**Crystals of space group P-43m: calculated band gaps**

For 14 crystals of space group P-43m, the band gaps were calculated with LDA in CP2K 2026.2 and are given in the table. Structure relaxation had been done separately with PBEsol. The mean atomic mass column is derived from the formula, not from the calculations.

| crystal | mean atomic mass (u) | band gap (eV) |
|---|---|---|
| Si3GeC4 | 25.62 | 1.656 |
| KMnCu3S4 | 45.88 | 0.000 |
| Si7Ge | 33.65 | 0.380 |
| MgCd3O4 | 53.19 | 0.326 |
| GaIn3P4 | 67.26 | 0.592 |
| Fe4N | 47.48 | 0.000 |
| GaB3As4 | 50.23 | 0.513 |
| Ga3BAs4 | 64.96 | 0.598 |
| Ni4N | 49.76 | 0.000 |
| Mg4Ag4SbAs3 | 72.94 | 0.000 |
| Co4N | 49.95 | 0.000 |
| Mg4Ag4Sb3As | 80.74 | 0.000 |
| V4Co4SiGe3 | 57.12 | 0.580 |
| Si3PbC4 | 42.44 | 2.005 |

Averaged over the 4 crystals that contain silicon, the band gap is 1.155 eV. The remaining crystals average 0.203 eV. Sorting by the band gap gives no clear order in the mean atomic mass.